## Calculated elastic constant C44 and Poisson's ratio across crystals that contain nitrogen

This table covers 18 crystals that contain nitrogen. Its columns show the elastic constant C44 and Poisson's ratio. Each value is the result of a calculation with PBEsol, done in the unnamed code. Keep in mind that a calculated crystal is not always a real one. These results do not show whether each can be made, and some exist only on paper.

| crystal | structure | C44 (GPa) | Poisson's ratio |
|---|---|---|---|
| Hf2CrCN2 | P3m1 | 182 | 0.223 |
| Y3MgN | Pm-3m | 55 | 0.230 |
| H4NF | P6_3mc | 6 | 0.410 |
| AlGa2In3N6 | P3m1 | 57 | 0.305 |
| ScTiN2 | P4/mmm | 187 | 0.199 |
| AgPN2 | I-42d | 105 | 0.317 |
| YSc4N5 | I4/mmm | 155 | 0.194 |
| TaNb2CN2 | P3m1 | 183 | 0.237 |
| HfCuN2 | P3m1 | 46 | 0.338 |
| NbAuN2 | R-3m | 27 | 0.352 |
| CaMg2N2 | P-3m1 | 93 | 0.209 |
| ZnCdC2N4 | R-3m | 11 | 0.396 |
| Cr2N | P-31m | 183 | 0.286 |
| WN | NiAs type | 90 | 0.365 |
| Nb4CN3 | P4/mmm | 109 | 0.282 |
| Zr3CN | R-3 | 106 | 0.286 |
| Nb2V2CN3 | P3m1 | 235 | 0.230 |
| NbMo2N3 | I4/mmm | 80 | 0.318 |

In most cases, the crystal with the higher Poisson's ratio has the lower elastic constant C44. Not every crystal fits. Cr2N has a higher Poisson's ratio than CaMg2N2, 0.286 against 0.209. Yet its elastic constant C44 is higher, 183 GPa against 93 GPa. The elastic constant C44 ranges from 6 GPa for H4NF up to 235 GPa for Nb2V2CN3.